We calculated the densities of states near the Fermi level for 7 crystals that contain antimony, using TPSS in VASP, and collected the results in the table that follows. The crystal structures were relaxed beforehand with PBEsol, and these calculations start from those structures. The mean atomic mass is just the formula worked out, not something the calculations produce.

\begin{tabular}{lrrr}
\hline
crystal & structure & DOS within 0.2 eV of the Fermi level (states/eV per atom) & mean atomic mass (u) \\
\hline
AuSbAsBr & R3m & 0.6 & 118 \\
GaIn2BSb4 & Pm & 0.1 & 100 \\
GaNi2Sb & Pmn2\_1 & 0.3 & 77 \\
TaSbSe5 & I4mm & 0.4 & 100 \\
GaInSbN & R3m & 0.2 & 80 \\
WSbAs3 & R-3c & 0.5 & 106 \\
AuSbAsI & R3m & 0.6 & 130 \\
\hline
\end{tabular}

Of the crystals here, 3 contain gallium. Their mean density of states near the Fermi level is 0.2 states/eV per atom, against 0.5 states/eV per atom for the others. There is a tendency here: where the density of states near the Fermi level is higher, the mean atomic mass is usually higher too. Compare GaNi2Sb with GaIn2BSb4. The density of states near the Fermi level is higher for GaNi2Sb (0.3 states/eV per atom against 0.1 states/eV per atom), but the mean atomic mass of GaNi2Sb is lower (77 u against 100 u).

Whether all of these crystals can be made is not something this kind of calculation shows, and some of them exist only on paper.